### Crystals of space group Fmmm that contain selenium and their calculated lattice parameter b and volume per atom

Below are calculated values of the lattice parameter b and volume per atom for 9 crystals of space group Fmmm that contain selenium, obtained with PBEsol in GPAW. The column of mean atomic masses is derived from the formulas, not from the calculations.

```
crystal         b (Å)  volume per atom (Å³)  mean atomic mass (u)
BaTeSe           9.57                 34.14                114.63
Cd2SnPb5Te6Se2  12.52                 30.08                143.94
Cd2Sn5PbTe6Se2  12.33                 28.92                121.82
Cs2PdPt2Se4     11.07                 28.55                119.81
GaTlTeSe        11.38                 27.50                120.17
ZnPbTeSe         8.45                 27.12                119.79
GaInTeSe        11.31                 26.49                 97.78
GaTlSeS         10.93                 24.15                 96.28
GaAgTeSe         9.78                 23.00                 96.04
```

Across the table, the lattice parameter b ranges from 8.45 Å for ZnPbTeSe to 12.52 Å for Cd2SnPb5Te6Se2. As a rule, though not in every case, the crystals with a larger lattice parameter b are also those with a higher mean atomic mass. GaTlSeS and ZnPbTeSe go against this tendency: with a lattice parameter b of 10.93 Å, GaTlSeS exceeds ZnPbTeSe (8.45 Å) in this respect, yet its mean atomic mass, 96.28 u, is lower than that of ZnPbTeSe, 119.79 u.